The table below gives the bulk modulus, transverse speed of sound and mean nearest-neighbour distance of 10 crystals of space group Pmc2_1, all calculated with PET-OMat-S in UPET.

```
crystal	bulk modulus (GPa)	transverse speed of sound (km/s)	mean nearest-neighbour distance (Å)
MgCdSe2	43.67	1.90	2.6204
TiPtGe2	122.59	2.04	2.5695
ZrNbSi2	159.35	3.98	2.5577
ZnCdSe2	49.56	1.93	2.5377
FeCoNi	126.35	2.74	2.4823
NiPtSiGe	149.54	2.38	2.3655
AlGaSbN	76.58	2.27	2.1463
HfTiPb2N4	76.36	1.99	2.0740
Fe2TeC	102.40	2.59	2.0233
B2PN	222.61	8.17	1.6974
```

There is a tendency for the bulk modulus to be higher in crystals whose transverse speed of sound is higher. Compare FeCoNi with NiPtSiGe: transverse speed of sound 2.74 km/s against 2.38 km/s, bulk modulus 126.35 GPa against 149.54 GPa. The transverse speed of sound of FeCoNi is higher, and still its bulk modulus is lower. Of the crystals in the table, B2PN has the highest bulk modulus, 222.61 GPa, and MgCdSe2 the lowest bulk modulus, 43.67 GPa. These results say nothing about whether every crystal here can be made, and some exist only on paper.